Computed volume per atom, density and formation energy of selected crystals of two elements

The table lists the volume per atom, density and formation energy of 17 crystals of two elements, calculated with MACE-MPA-0 in MACE.

```
crystal    structure  volume per atom (Å³)  density (g/cm³)  formation energy (eV/atom)
SiPb3            R3m                 35.79             7.54                       0.387
AuSn2       fluorite                 26.24             9.16                      -0.134
SiPb           I-4m2                 24.68             7.92                       0.559
PtSb       NiAs type                 21.47            12.25                      -0.438
Nb5Sb4          I4/m                 21.30             8.24                      -0.327
YZn2     cubic Laves                 19.01             6.40                      -0.352
GeO2           I-4m2                 17.91             3.23                      -1.791
NbW6            C2/m                 16.31            17.40                      -0.038
TaSi       CsCl type                 16.03            10.83                      -0.098
Mg3N          P6_322                 15.61             2.31                      -0.279
Zn2Ag       P6_3/mmc                 15.58             8.48                      -0.034
VP         NiAs type                 13.18             5.16                      -0.822
Cu2Rh           Immm                 12.88             9.88                       0.073
MnSi2         I4/mcm                 12.68             4.85                      -0.242
Fe7Pt           Cmmm                 12.55             9.70                      -0.026
NbN        rock salt                 11.02             8.06                      -0.929
RhB        NiAs type                 10.25             9.21                      -0.401
```

At the ends of the range of the volume per atom stand SiPb3 (35.79 Å³) and RhB (10.25 Å³). A clear connection between the volume per atom and the formation energy is not apparent in these data. Averaged over the 4 crystals that contain silicon, the volume per atom is 22.30 Å³. For the remaining crystals the average is 16.41 Å³.